Here we look at 7 crystals that contain aluminium. For each one, the shear modulus, Debye temperature, effective hole mass and effective electron mass were computed with LAK, using VASP, and the results are collected in the table.

| crystal | structure | shear modulus (GPa) | elastic Debye temperature (K) | hole mass (mₑ) | electron mass (mₑ) |
|---|---|---|---|---|---|
| Al4AsP3 | P-43m | 54.1 | 534.83 | 0.4 | 0.3 |
| Al3Sb2As | P3m1 | 37.2 | 333.99 | 0.2 | 0.1 |
| GaAlP2 | P-4m2 | 59.4 | 519.70 | 0.3 | 0.6 |
| YScAlN3 | P3m1 | 120.4 | 728.90 | 0.4 | 0.3 |
| AlInAs2 | P-4m2 | 37.7 | 318.47 | 0.2 | 0.1 |
| Al4As3P | P-43m | 50.4 | 453.75 | 0.3 | 0.3 |
| Al2InAsP2 | P3m1 | 45.6 | 411.05 | 0.3 | 0.4 |

The highest Debye temperature belongs to YScAlN3 (728.90 K), the lowest to AlInAs2 (318.47 K). Sort the rows by Debye temperature and the effective hole mass mostly climbs along with it, so a higher Debye temperature usually means a larger effective hole mass.